Table of band gaps for crystals that contain calcium

Here are band gaps for 10 crystals that contain calcium. The calculations used LDA and were carried out in FLEUR. Geometries were taken from a PBE relaxation done beforehand. The mean atomic mass is derived from the formula, not from the calculations.

```
crystal                    band gap (eV)  mean atomic mass (u)
CaHCl (P6_3/mmc)                    3.36                 25.51
CaTiO3 (cubic perovskite)           1.77                 27.19
Ca2N (R-3m)                         0.00                 31.39
CaSi (Cmcm)                         0.00                 34.08
CaZrO3 (cubic perovskite)           3.18                 35.86
Ca3PbF8 (Cmmm)                      4.96                 39.95
CaSnO3 (cubic perovskite)           1.19                 41.36
CaAl2Ge2 (P-3m1)                    0.00                 47.86
CaPb2Cl6 (I4/mmm)                   2.24                 74.13
CaMg2Bi2 (P-3m1)                    0.35                101.33
```

The band gaps and the mean atomic masses in this table are not clearly related.